### Point defects in crystals that contain mercury: computed outward shift of the neighbours, maximum shift of a host atom and maximum gap near the Fermi level

This table lists the outward shift of the neighbours, maximum shift of a host atom and maximum gap near the Fermi level of 10 point defects in crystals that contain mercury. All values were calculated with r2SCAN in VASP 6.6.1.

<table>
<tr><th>crystal</th><th>crystal structure</th><th>defect</th><th>mean outward shift of neighbours (Å)</th><th>max. shift of a host atom (Å)</th><th>max. gap near the Fermi level (eV)</th></tr>
<tr><td>ZnCdHgTe3</td><td>P3m1</td><td>Te vacancy (next to 1 Cd and 3 Hg), cell of 23 atoms</td><td>-0.32</td><td>2.7</td><td>1.261</td></tr>
<tr><td>Zn5HgSe6</td><td>Pm</td><td>Se vacancy (site 2 of 6), cell of 23 atoms</td><td>-0.20</td><td>0.8</td><td>1.216</td></tr>
<tr><td>TiHg4GeSe8</td><td>C2</td><td>Se vacancy (site 3 of 4), cell of 27 atoms</td><td>-0.67</td><td>1.2</td><td>1.212</td></tr>
<tr><td>ZnHgS2</td><td>R3m</td><td>S vacancy (next to 1 Hg and 3 Zn), cell of 27 atoms</td><td>-0.08</td><td>1.8</td><td>1.195</td></tr>
<tr><td>Cd3HgSeS3</td><td>P3m1</td><td>Hg vacancy, cell of 31 atoms</td><td>-0.15</td><td>0.2</td><td>1.105</td></tr>
<tr><td>Cd5HgS6</td><td>P3m1</td><td>Hg-on-Cd antisite (site 4 of 5), cell of 36 atoms</td><td>0.02</td><td>0.0</td><td>0.989</td></tr>
<tr><td>ZnHgSeS</td><td>R3m</td><td>S vacancy, cell of 27 atoms</td><td>-0.03</td><td>1.9</td><td>0.692</td></tr>
<tr><td>ZnCd2HgTe4</td><td>P3m1</td><td>Hg-on-Cd antisite (site 2 of 2), cell of 32 atoms</td><td>0.01</td><td>0.0</td><td>0.549</td></tr>
<tr><td>ZnHgTeS</td><td>P3m1</td><td>Hg vacancy, cell of 35 atoms</td><td>-0.14</td><td>0.3</td><td>0.447</td></tr>
<tr><td>CdHgTeSe</td><td>Pmm2</td><td>Te-on-Hg antisite, cell of 32 atoms</td><td>0.09</td><td>0.5</td><td>0.344</td></tr>
</table>

Compare the maximum gap near the Fermi level with the outward shift of the neighbours. On the whole, a larger maximum gap near the Fermi level comes with a smaller outward shift of the neighbours. Take the Hg-on-Cd antisite in Cd5HgS6 and the Hg vacancy in ZnHgTeS. The maximum gap near the Fermi level of the Hg-on-Cd antisite in Cd5HgS6 is larger, 0.989 eV against 0.447 eV. But its outward shift of the neighbours is larger, 0.02 Å against -0.14 Å.